### Density of states near the Fermi level and work function of films with (001) faces

Each row gives the calculated density of states near the Fermi level and work function of one of 6 films with (001) faces (vdW-DF-cx, VASP). Structures: relaxed with PBE before these calculations.

\begin{tabular}{lrrrr}
\hline
crystal & crystal structure & film & DOS within 0.2 eV of the Fermi level (states/eV per atom) & work function (eV) \\
\hline
CrGeTe2(001) & Pnnm & 8.2 Å & 0.262 & 4.497 \\
CoNi3Si4(001) & P2\_1/m & 7.7 Å & 0.455 & 5.217 \\
RhGe(001) & Pnma & 9.7 Å & 0.540 & 4.637 \\
TaNb2C3(001) & Immm & 4.8 Å & 0.651 & 4.139 \\
W(001) & bcc & 14.3 Å & 0.781 & 4.357 \\
Ni(001) & fcc & 7.0 Å & 1.883 & 5.064 \\
\hline
\end{tabular}

The density of states near the Fermi level ranges from 0.262 states/eV per atom for CrGeTe2(001) to 1.883 states/eV per atom for Ni(001). No clear link between density of states near the Fermi level and work function appears in these values.